Lattice parameter a and density of crystals of space group P-6m2 that contain boron

Values of lattice parameter a and density for 13 crystals of space group P-6m2 that contain boron are given below. They were calculated with Quantum ESPRESSO 7.5 at the LDA level. The mean atomic mass is not a calculated result. It follows from the formula.

```
crystal,mean atomic mass (u),a (Å),density (g/cm³)
VBC,25,2.75,5.6
MnAu3B2C2,86,3.05,12.5
B2AsN,28,3.03,3.6
AlBP2,25,3.61,2.1
NbReB4,54,3.00,9.8
AlBAs2,47,3.76,3.7
ScBN2,21,3.16,3.4
TaReB4,68,2.99,12.5
ZrReB4,53,3.02,9.2
GaBPN,31,3.17,3.4
BSbN2,40,3.31,5.8
BN,12,2.49,2.4
CrBC,25,2.72,5.9
```

- Where the mean atomic mass is higher, the density is mostly higher too.
- The tendency does not hold for AlBAs2 and CrBC. Here AlBAs2 has the higher mean atomic mass, 47 u against 25 u, but a lower density, 3.7 g/cm³ against 5.9 g/cm³.
- The volume per atom of AlBAs2 is 21.072 Å³, against 7.057 Å³ for CrBC. This explains why AlBAs2 is less dense despite its heavier atoms. Density is mean atomic mass over volume per atom.
- Splitting the table, the 3 crystals that contain rhenium average 10.5 g/cm³ in density. The others average 4.8 g/cm³.